# Transverse speed of sound and volume per atom of crystals of four elements

For 10 crystals of four elements, we calculate the transverse speed of sound and volume per atom with MACE-MPA-0, running the calculations in MACE 0.3.16, and collect the results in the table below.

| crystal | structure | transverse speed of sound (km/s) | volume per atom (Å³) |
|---|---|---|---|
| PtRu3Si2Ge2 | Amm2 | 2.62 | 14.25 |
| MnCo2NiB4 | Pm | 4.15 | 7.89 |
| Sc5HfFeSb2 | Amm2 | 2.63 | 21.70 |
| ZnPb2Se2S | Cm | 1.02 | 29.06 |
| Al5GaAs3N3 | P3m1 | 2.99 | 16.03 |
| BaZr2SnO6 | Cmcm | 3.55 | 15.36 |
| TiSi2SnO8 | Pmmm | 4.98 | 9.87 |
| YAl2BiO6 | P-3m1 | 3.33 | 12.60 |
| Mg2InAgS4 | I-42m | 2.13 | 24.24 |
| Na2BeSiO4 | Pc | 4.42 | 11.12 |

Where the volume per atom is larger, the transverse speed of sound tends to be lower. The trend does not hold for Al5GaAs3N3 and PtRu3Si2Ge2. The volume per atom of Al5GaAs3N3 (16.03 Å³) exceeds that of PtRu3Si2Ge2 (14.25 Å³), while the transverse speed of sound of Al5GaAs3N3 (2.99 km/s) is higher than the 2.62 km/s of PtRu3Si2Ge2.